### Poisson's ratio and lattice parameter a for a set of crystals of space group R3

This table holds the Poisson's ratio and lattice parameter a of 9 crystals of space group R3. All values were computed in LAMMPS at the rigid-ion Morse level.

| crystal | Poisson's ratio | a (Å) |
|---|---|---|
| Zr2CoNiO6 | 0.327 | 5.368 |
| Zn2SiSnO6 | 0.308 | 5.024 |
| MgTiZnSnO6 | 0.306 | 5.180 |
| Sc3AlO6 | 0.297 | 5.178 |
| Zn4SiGeSn2O12 | 0.295 | 5.049 |
| CaMgSn2O6 | 0.294 | 5.402 |
| Mg2GeSnO6 | 0.294 | 5.134 |
| Cr3FeO6 | 0.290 | 4.990 |
| Zr2FeCuO6 | 0.290 | 5.301 |

There is no clear connection here between the lattice parameter a and the Poisson's ratio.